## Results for mercury-doped crystals: change in volume per atom, substitution energy and distance to the site's neighbours

The table below lists the change in volume per atom, substitution energy and distance to the site's neighbours of 10 mercury-doped crystals, all calculated with PET-OMat-S in UPET.

<table>
<tr><th>crystal</th><th>crystal structure</th><th>defect</th><th>change in volume (%)</th><th>substitution energy (eV)</th><th>mean distance to neighbours (Å)</th></tr>
<tr><td>ScGaCu2O4</td><td>P-3m1</td><td>Hg-doped, cell of 32 atoms</td><td>2.430</td><td>9.210</td><td>2.314</td></tr>
<tr><td>Al5Ga2InN8</td><td>P-42m</td><td>Hg-doped, cell of 32 atoms</td><td>3.465</td><td>6.744</td><td>2.224</td></tr>
<tr><td>KMgF3</td><td>cubic perovskite</td><td>Hg-doped, cell of 35 atoms</td><td>0.522</td><td>4.513</td><td>2.917</td></tr>
<tr><td>Li4AgCl5</td><td>R-3m</td><td>Hg-doped, cell of 30 atoms</td><td>4.579</td><td>3.782</td><td>3.006</td></tr>
<tr><td>K2NaCl3</td><td>P-3m1</td><td>Hg-doped, cell of 24 atoms</td><td>2.971</td><td>3.384</td><td>3.128</td></tr>
<tr><td>AlInAsP</td><td>Pmm2</td><td>Hg-doped, cell of 32 atoms</td><td>1.496</td><td>1.700</td><td>2.620</td></tr>
<tr><td>ZnCu2GeSe4</td><td>I-42m</td><td>Hg-doped, cell of 32 atoms</td><td>3.099</td><td>0.733</td><td>2.667</td></tr>
<tr><td>Al2GaInSb4</td><td>Pm</td><td>Hg-doped, cell of 32 atoms</td><td>0.793</td><td>0.657</td><td>2.821</td></tr>
<tr><td>CdSiAs2</td><td>I-42d</td><td>Hg-doped, cell of 40 atoms</td><td>0.079</td><td>0.526</td><td>2.685</td></tr>
<tr><td>Ag2O</td><td>CdI2 type</td><td>Hg-doped, cell of 27 atoms</td><td>1.093</td><td>−0.263</td><td>2.362</td></tr>
</table>

The largest distance to the site's neighbours in the table belongs to Hg-doped K2NaCl3 (3.128 Å), the smallest distance to the site's neighbours to Hg-doped Al5Ga2InN8 (2.224 Å). The distance to the site's neighbours and the substitution energy show no obvious trend against each other in this set. The 3 crystals that contain gallium have a mean distance to the site's neighbours of 2.453 Å, the others one of 2.769 Å. The defects are neutral, and their energies are for atoms exchanged with the pure elements.